Computed birefringence and formation energy of crystals that contain titanium

We report the birefringence and formation energy of 16 crystals that contain titanium. Each value was calculated with PBEsol, as implemented in VASP.

```
crystal              birefringence, extraordinary less ordinary index  formation energy (eV/atom)
Sr2ZrTiO6 (I4/m)                                                 0.02                       −3.34
TiO2 (fluorite)                                                  0.00                       −2.91
CaTiO3 (R3m)                                                    −0.08                       −3.22
TiO2 (P6_3/mmc)                                                  0.01                       −3.05
MgTiN2 (I-42d)                                                   0.18                       −1.34
HfTiSiSnO8 (I-4m2)                                               0.05                       −2.67
TiSi3C4 (P-43m)                                                  0.00                       −0.12
Ca2ZrTiO6 (I4/m)                                                 0.03                       −3.30
MgTi2CdO6 (R3)                                                  −0.14                       −2.68
SrMgTi2O6 (P4mm)                                                −0.10                       −3.05
MgTiGaIr (F-43m)                                                 0.00                       −0.58
Ti4PdPt3Ge4 (P-43m)                                              0.00                       −0.84
La2Ti2O7 (Fd-3m)                                                 0.00                       −3.41
ZrTiSnPbO6 (R3m)                                                −0.15                       −2.47
La2TiPbO6 (R-3)                                                 −0.09                       −2.90
ZrTiGe2O6 (P4mm)                                                −0.08                       −2.31
```

The formation energy and the birefringence show no clear relation in this set. The formation energy of HfTiSiSnO8 (−2.67 eV/atom) is close to that of MgTi2CdO6 (−2.68 eV/atom), whereas their birefringence differs clearly, 0.05 compared with -0.14. The birefringence is highest for MgTiN2 (0.18) and lowest for ZrTiSnPbO6 (-0.15). Separating the 12 crystals that contain oxygen from the rest gives a mean birefringence of -0.04 for this group and 0.04 for the remainder.